**A table of density of states near the Fermi level and work function for sheets that contain tin**

Below are the density of states near the Fermi level and work function of 16 sheets that contain tin. Each value comes from an LDA calculation carried out in VASP 6.6.1. Before these calculations, the structures were relaxed with PBE+D3(BJ), which is not the method used for the values themselves.

```
crystal            form  DOS within 0.2 eV of the Fermi level (states/eV per atom)  work function (eV)
VSnS4          3 layers                                                       0.47               6.170
NbSnSe2S2      2 layers                                                       0.43               5.775
NbSnS4         4 layers                                                       0.43               5.986
TaSnS4     single layer                                                       0.43               5.783
TaSnSe4        3 layers                                                       0.42               5.592
TaSnSe2S2      2 layers                                                       0.41               5.713
NbWSn2S8   single layer                                                       0.39               6.160
ZrSnTe4    single layer                                                       0.37               5.431
SnTeS          2 layers                                                       0.37               5.658
HfSnSe4        2 layers                                                       0.25               6.074
ZrSnSe4        2 layers                                                       0.25               6.070
TiSnSe4        2 layers                                                       0.23               6.013
TaSn2SeS5  single layer                                                       0.21               6.032
TiSnS4     single layer                                                       0.16               6.489
GeSnSe4        2 layers                                                       0.15               5.911
HfSn3Se8       2 layers                                                       0.10               6.001
```

In this table, the work function and the density of states near the Fermi level show no clear relation to each other.